For 10 crystals that contain antimony, band gaps were computed at the AM05 level using Elk 10.4.9 and are summarized in the table. The calculations used structures relaxed at the r2SCAN level. Unlike the other columns, the mean atomic mass follows from the chemical formula rather than from calculation.

```
crystal                    band gap (eV)  mean atomic mass (u)
InSb (zinc blende)                 0.000                118.29
GaInSb2 (P-4m2)                    0.000                107.02
PdSbSe (P2_13)                     0.000                102.38
In4SbAs3 (P-43m)                   0.000                100.73
In4SbAs2P (R3m)                    0.000                 95.23
AlGa2Sb3 (I-4m2)                   0.356                 88.62
AlSb (zinc blende)                 1.231                 74.37
Al4SbAs3 (P-43m)                   0.693                 56.81
LaAl2SbO6 (P4/mmm)                 2.653                 41.06
AlSbO3 (cubic perovskite)          1.115                 39.35
```

The data show a general trend of mean atomic mass falling with increasing band gap. AlSb deviates from this trend: its band gap (1.231 eV) exceeds that of Al4SbAs3 (0.693 eV), yet its mean atomic mass (74.37 u) is higher than that of Al4SbAs3 (56.81 u). The band gap averages 1.210 eV over the 5 entries that contain aluminium and 0.000 eV over all other entries.